This table contains calculated lattice parameter a, shear modulus, elastic constant C11 and Poisson's ratio for 8 crystals of space group P6/mmm that contain copper. Method: PBEsol. Program: unnamed code.

| crystal | a (Å) | shear modulus (GPa) | C11 (GPa) | Poisson's ratio |
|---|---|---|---|---|
| LaCu2 | 4.273 | 20 | 118 | 0.378 |
| LiCu2 | 4.171 | 23 | 160 | 0.381 |
| ThCu2 | 4.339 | 37 | 180 | 0.344 |
| Ni3CuSn2 | 5.069 | 52 | 190 | 0.328 |
| TiCu2 | 4.195 | 65 | 281 | 0.314 |
| Nb4Cu3 | 4.903 | 75 | 284 | 0.324 |
| TaCu2 | 4.213 | 90 | 349 | 0.301 |
| Ta4Cu3 | 4.891 | 93 | 338 | 0.302 |

TaCu2 has the lowest Poisson's ratio in the table, at 0.301. The highest Poisson's ratio, 0.381, is found for LiCu2. Where the elastic constant C11 is higher, the Poisson's ratio is mostly lower. Against the trend, LiCu2, although its elastic constant C11 (160 GPa) is higher than that of LaCu2 (118 GPa), has a Poisson's ratio of 0.381, which is higher than the 0.378 of LaCu2.